## Electron affinity and minimum direct gap calculated for films with (001) faces

A table of 7 films with (001) faces is given below, with the electron affinity and minimum direct gap of each. These quantities were computed with PBEsol, and VASP was used for the calculations. Before these calculations, the crystal structures had been relaxed with r2SCAN.

| crystal | crystal structure | film | electron affinity (eV) | minimum direct gap (eV) |
|---|---|---|---|---|
| RbF(001) | rock salt | 14.4 Å | 0.732 | 5.1 |
| NaBF4(001) | Cmcm | 13.8 Å | 1.338 | 8.2 |
| BiS2(001) | C2/m | 22.0 Å | 3.912 | 1.4 |
| Ag4WO4(001) | I4/mmm | 9.7 Å | 3.924 | 1.4 |
| SiGeO4(001) | P2/c | 9.3 Å | 3.970 | 3.4 |
| InAs(001) | Pa-3 | 11.3 Å | 4.444 | 0.3 |
| HfSe2(001) | P2_1/c | 13.2 Å | 4.459 | 1.1 |

In general, the minimum direct gap tends to be smaller where the electron affinity is larger. This is a tendency, not a strict rule. An exception to this tendency is formed by SiGeO4(001) and BiS2(001). The electron affinity of SiGeO4(001) is larger (3.970 eV against 3.912 eV), yet its minimum direct gap (3.4 eV) is larger than that of BiS2(001) (1.4 eV). For NaBF4(001), the minimum direct gap is largest in the table, at 8.2 eV. For InAs(001), it is smallest, at 0.3 eV.